This page gives calculated mean nearest-neighbour distance and formation energy for 14 crystals of space group Pmmn. The calculations were done in the unnamed plane-wave code at the r2SCAN level. Unlike the other columns, the mean atomic mass needs no calculation beyond the formula.

```json
[
  {"crystal": "CaCo2O4", "mean nearest-neighbour distance (Å)": 1.951, "formation energy (eV/atom)": -1.952, "mean atomic mass (u)": 31.7},
  {"crystal": "HfNbO4", "mean nearest-neighbour distance (Å)": 2.042, "formation energy (eV/atom)": -3.142, "mean atomic mass (u)": 55.9},
  {"crystal": "LiNb2O5", "mean nearest-neighbour distance (Å)": 1.911, "formation energy (eV/atom)": -2.688, "mean atomic mass (u)": 34.1},
  {"crystal": "RuB2", "mean nearest-neighbour distance (Å)": 1.931, "formation energy (eV/atom)": -0.313, "mean atomic mass (u)": 40.9},
  {"crystal": "Zr2SiC", "mean nearest-neighbour distance (Å)": 2.382, "formation energy (eV/atom)": -0.762, "mean atomic mass (u)": 55.6},
  {"crystal": "CoNiSi4", "mean nearest-neighbour distance (Å)": 2.291, "formation energy (eV/atom)": -0.430, "mean atomic mass (u)": 38.3},
  {"crystal": "CuPt", "mean nearest-neighbour distance (Å)": 2.563, "formation energy (eV/atom)": -0.114, "mean atomic mass (u)": 129.3},
  {"crystal": "VCu3", "mean nearest-neighbour distance (Å)": 2.498, "formation energy (eV/atom)": 0.152, "mean atomic mass (u)": 60.4},
  {"crystal": "NbVNi4", "mean nearest-neighbour distance (Å)": 2.510, "formation energy (eV/atom)": -0.209, "mean atomic mass (u)": 63.1},
  {"crystal": "Ti2CN", "mean nearest-neighbour distance (Å)": 2.124, "formation energy (eV/atom)": -1.538, "mean atomic mass (u)": 30.4},
  {"crystal": "VPdPt", "mean nearest-neighbour distance (Å)": 2.663, "formation energy (eV/atom)": -0.453, "mean atomic mass (u)": 117.5},
  {"crystal": "Cu3Sb", "mean nearest-neighbour distance (Å)": 2.608, "formation energy (eV/atom)": 0.101, "mean atomic mass (u)": 78.1},
  {"crystal": "CoRuSi4", "mean nearest-neighbour distance (Å)": 2.283, "formation energy (eV/atom)": -0.369, "mean atomic mass (u)": 45.4},
  {"crystal": "NaSbSe2", "mean nearest-neighbour distance (Å)": 2.839, "formation energy (eV/atom)": -0.718, "mean atomic mass (u)": 75.7}
]
```

In terms of mean nearest-neighbour distance, LiNb2O5 sits at the low end with 1.911 Å and NaSbSe2 at the high end with 2.839 Å. There is a rough trend that the mean nearest-neighbour distance is larger where the mean atomic mass is higher. HfNbO4 and CoNiSi4 do not follow this. The mean atomic mass of HfNbO4 is higher (55.9 u versus 38.3 u), but its mean nearest-neighbour distance of 2.042 Å is smaller than the 2.291 Å of CoNiSi4.